## Defect formation energy and density of states near the Fermi level for point defects in crystals that contain antimony

The values in the table are not measured but calculated: defect formation energy and density of states near the Fermi level for 8 point defects in crystals that contain antimony, obtained with PBEsol in VASP 6.6.1.

| crystal | crystal structure | defect | defect formation energy (eV) | DOS within 0.4 eV of the Fermi level (states/eV per atom) |
|---|---|---|---|---|
| YSb | rock salt | Li interstitial, cell of 33 atoms | 0.046 | 0.18 |
| SrCd2SbP | P3m1 | Sr vacancy, cell of 29 atoms | 3.649 | 0.21 |
| Sr3Zn4Sb4 | Immm | Sb-on-Zn antisite, cell of 33 atoms | 0.040 | 0.33 |
| TiGeSb | P4/nmm | Ge interstitial, cell of 25 atoms | 3.379 | 0.37 |
| GeSb2Se4 | R-3m | Sb interstitial, cell of 29 atoms | 1.821 | 0.42 |
| GeSnSb4Te8 | P-1 | Ge-on-Sb antisite (site 2 of 2), cell of 28 atoms | 0.028 | 0.43 |
| Sb | R-3m | Sb interstitial, cell of 33 atoms | 2.718 | 0.48 |
| Zr2CuSb3 | P-4m2 | Sb vacancy (8-fold site), cell of 23 atoms | 3.502 | 0.64 |

The highest defect formation energy in the table is that of the Sr vacancy in SrCd2SbP, at 3.649 eV. At the other end stands the Ge-on-Sb antisite in GeSnSb4Te8, with 0.028 eV. Knowing the defect formation energy of a crystal here tells us little about its density of states near the Fermi level. Each defect is neutral, and its energy is taken relative to the pure elements with which atoms are exchanged.